Summary of defect formation energy and gap between filled and empty levels for point defects in crystals that contain sulfur

For 8 point defects in crystals that contain sulfur, the defect formation energy and gap between filled and empty levels were calculated in VASP with PBEsol, and the table collects the results.

| crystal | crystal structure | defect | defect formation energy (eV) | gap between filled and empty levels (eV) |
|---|---|---|---|---|
| CrAuS2 | R-3m | C interstitial, cell of 33 atoms | 3.400 | 0.3 |
| Al2CdS4 | I-4 | Cd vacancy, cell of 34 atoms | 4.178 | 0.0 |
| Zn3Cd2S5 | R3m | Cd interstitial, cell of 31 atoms | 2.861 | 0.5 |
| B2CS | R3m | S-on-C antisite, cell of 28 atoms | 1.371 | 0.0 |
| Sn3Pb3Te2SeS3 | Cm | S-on-Pb antisite (site 2 of 2), cell of 36 atoms | 1.735 | 0.1 |
| Si2P2S | Cmc2_1 | Si vacancy, cell of 29 atoms | 3.019 | 0.4 |
| NbCo2SbS2 | Pmn2_1 | Sb vacancy, cell of 23 atoms | 2.248 | 0.0 |
| Zn6SeS5 | P3m1 | Zn vacancy (site 6 of 6), cell of 35 atoms | 4.036 | 0.0 |

Across the table, the defect formation energy gave no clear indication of the gap between filled and empty levels.

Defect energies were for neutral defects, with atoms exchanged with the pure elements.